# Calculated net spin moment per atom outside the frozen 4f shells and volume per atom for crystals that contain cobalt

For 11 crystals that contain cobalt, net spin moment per atom outside the frozen 4f shells and volume per atom were calculated with PBE in VASP 6.6.1. The table sums up what came out. The mean atomic mass in the table is not a calculated result. It follows directly from the formula.

```
crystal               mean atomic mass (u)  net moment per atom, without frozen 4f (μB)  volume per atom (Å³)
Tm8In3Co (P6_3mc)                   146.24                                         0.00                 26.15
Pr3Ho5Cd3Co (P6_3mc)                136.96                                         0.00                 27.97
HoCoGe (Pnma)                        98.83                                         0.00                 17.29
PrCo10Pb3C (Fmm2)                    90.92                                         0.67                 14.71
TmCo2As2 (P4/nmm)                    87.33                                         0.11                 15.49
HoAlCo (Amm2)                        83.61                                         0.08                 17.28
Tm2Co6Ge3 (P-62m)                    82.67                                         0.49                 14.86
PrZn2Co2 (Cmcm)                      77.91                                         0.00                 17.21
Tb5Co2C6 (R-3m)                      75.74                                         0.00                 16.06
NdCo4B (P6/mmm)                      65.13                                         0.61                 12.81
Dy3Mn2Co9B4 (P6/mmm)                 65.06                                         0.00                 11.99
```

For volume per atom, the range runs from 11.99 Å³ for Dy3Mn2Co9B4 up to 27.97 Å³ for Pr3Ho5Cd3Co. Sorting by mean atomic mass mostly sorts by volume per atom as well: crystals with a higher mean atomic mass generally show a larger volume per atom.

PrCo10Pb3C goes against this: its mean atomic mass is higher than that of PrZn2Co2 (90.92 u against 77.91 u), yet its volume per atom is smaller (14.71 Å³ against 17.21 Å³). The same kind of exception shows up for Tm2Co6Ge3 and Tb5Co2C6. Although Tm2Co6Ge3 has the higher mean atomic mass of the two (82.67 u vs. 75.74 u), its volume per atom of 14.86 Å³ is smaller than the 16.06 Å³ of Tb5Co2C6. Taking the 3 crystals that contain holmium as one group, their mean volume per atom is 20.85 Å³, while the rest of the table averages 16.16 Å³.